### Ionisation energy and surface energy in a set of films with (100) faces

Here we look at 14 films with (100) faces. Their ionisation energy and surface energy were calculated with PBEsol in CP2K and are given in the table.

```
crystal          crystal structure    film  ionisation energy (eV)  surface energy (J/m²)
SnPbTeS(100)                  Pmmn   4.4 Å                   4.454                  0.272
Pb3Se2S(100)                  Immm   8.5 Å                   4.533                  0.389
Pb2TeSe(100)                  C2/m   7.2 Å                   4.047                  0.459
VAlO4(100)                   I-4m2   5.5 Å                   7.270                  0.802
HfSnO4(100)                   Cmmm   6.8 Å                   7.724                  0.915
HfGeO4(100)                   Cmmm  12.9 Å                   7.864                  0.952
SrCaTi2O6(100)               I-42m   5.4 Å                   5.768                  0.985
BaSrZrTiO6(100)                I-4   5.7 Å                   5.003                  1.009
GeO2(100)                   rutile   6.6 Å                   8.545                  1.020
Sr2TiO4(100)                I4/mmm   7.7 Å                   3.998                  1.038
CaGaN(100)                  P4/nmm   3.5 Å                   2.855                  1.065
Al5AsP4(100)                   I-4  13.1 Å                   5.259                  1.569
HfO2(100)                   Pca2_1   7.8 Å                   7.315                  1.682
Mg4ZnO5(100)                  C2/m  17.2 Å                   4.447                  3.332
```

Sorting by surface energy leaves the ionisation energy without a clear pattern. GeO2(100) has the highest ionisation energy here, 8.545 eV, while CaGaN(100) has the lowest ionisation energy, 2.855 eV.